The table lists the density of states near the Fermi level and defect formation energy of 12 point defects in crystals that contain gallium, calculated with PBEsol in the unnamed code.

| crystal | crystal structure | defect | DOS within 0.4 eV of the Fermi level (states/eV per atom) | defect formation energy (eV) |
|---|---|---|---|---|
| Lu2AlGaB8 | Amm2 | Lu vacancy, cell of 23 atoms | 0.1 | 4.185 |
| Ga4Sb2AsP | Cm | Ga-on-Sb antisite (site 1 of 2), cell of 32 atoms | 0.2 | 0.929 |
| GaIn2Sb3 | P3m1 | Sb vacancy (next to 1 Ga and 3 In), cell of 23 atoms | 0.2 | 2.042 |
| NaLiGa8 | C2/m | Li interstitial, cell of 31 atoms | 0.2 | -0.210 |
| LaGa3Pd2 | P6/mmm | Ga interstitial, cell of 37 atoms | 0.4 | 1.317 |
| Ga3Co2Ir | P4/mmm | Ga vacancy (next to 8 Co and 6 Ga), cell of 23 atoms | 0.5 | 2.066 |
| SrGa2NiPt | P4/nmm | Sr interstitial, cell of 31 atoms | 0.5 | 3.108 |
| LaMgGa | P-62m | La vacancy, cell of 26 atoms | 0.6 | 2.971 |
| ThGaRh | P-62m | Th-on-Rh antisite (next to 6 Ga and 3 Th), cell of 27 atoms | 0.6 | 4.119 |
| Ga4Ru3 | C2/m | Ru vacancy (10-fold site), cell of 34 atoms | 0.7 | 0.782 |
| Ti6Al5Ga | C2/m | Al vacancy (site 1 of 3), cell of 35 atoms | 0.9 | 2.771 |
| Nb6AlGa | Pm-3 | Al-on-Ga antisite, cell of 32 atoms | 1.2 | 0.132 |

The Lu vacancy in Lu2AlGaB8 and the Li interstitial in NaLiGa8 mark the two ends of the range in defect formation energy, with 4.185 eV and -0.210 eV. Across these crystals, the defect formation energy varies without a clear dependence on the density of states near the Fermi level.